This table holds calculated effective hole mass and band gap for 9 crystals that contain sodium. The method is PBE, the unnamed program.

```
crystal             hole mass (mₑ)  band gap (eV)
NaTaS3 (R3c)                 0.929            1.0
Na2Nb2S3O3 (R3)              0.906            1.1
NaCuAg2I4 (P-42m)            0.718            1.4
Na3SbSeS3 (R3m)              0.968            1.7
KNaH2Se2 (Pm)                0.782            2.3
Na4SiGeS4O2 (Cm)             1.854            2.5
NaLaZr2O6 (Cm)               1.512            3.5
Rb3Na2Br5 (I4/mmm)           1.748            3.8
Na3LiAl4O8 (C2)              2.571            3.8
```

- Averaged over the 4 crystals that contain sulfur, the band gap is 1.6 eV, against 3.0 eV for the others.
- In most cases, the crystals with the larger effective hole mass also have the larger band gap.
- One exception is NaTaS3. Its effective hole mass is larger than that of NaCuAg2I4, 0.929 mₑ against 0.718 mₑ, but its band gap is smaller, 1.0 eV against 1.4 eV.

As a rule, PBE underestimates band gaps relative to measurement.